**Calculated volume per atom, density and formation energy for crystals of space group P-6m2**

The values of volume per atom, density and formation energy shown here for 9 crystals of space group P-6m2 come from r2SCAN calculations carried out in VASP. Unlike the other columns, the mean atomic mass comes straight from the formula rather than from the calculations.

```
crystal    mean atomic mass (u)  volume per atom (Å³)  density (g/cm³)  formation energy (eV/atom)
Co4PtGe                   83.91                 12.42           11.216                       0.056
Ag4BC3                    59.79                 13.80            7.195                       0.751
La2LuAlO6                 57.58                 14.89            6.420                      -3.593
SrTi2PbO6                 48.65                 13.53            5.973                      -2.756
Mg4As2Se                  46.58                 27.12            2.851                      -0.776
Al2InCuO4                 37.04                 10.83            5.682                      -2.383
Ti6VSiC4                  34.52                 12.31            4.656                      -0.805
CaZnO2                    34.36                 14.00            4.077                      -2.232
MgCuO2                    29.96                 10.80            4.608                      -1.804
```

Co4PtGe has the highest density in the table, at 11.216 g/cm³, while Mg4As2Se has the lowest density, at 2.851 g/cm³. There is a general tendency here: where the density is higher, the mean atomic mass is usually higher as well. Comparing Ti6VSiC4 and Mg4As2Se shows an exception. The density is higher for Ti6VSiC4 (4.656 g/cm³) than for Mg4As2Se (2.851 g/cm³). The mean atomic mass, however, is lower for Ti6VSiC4 (34.52 u) than for Mg4As2Se (46.58 u). Mg4As2Se has heavier atoms than Ti6VSiC4 but is less dense. The reason is the volume per atom, which is 27.12 Å³ for Mg4As2Se and 12.31 Å³ for Ti6VSiC4.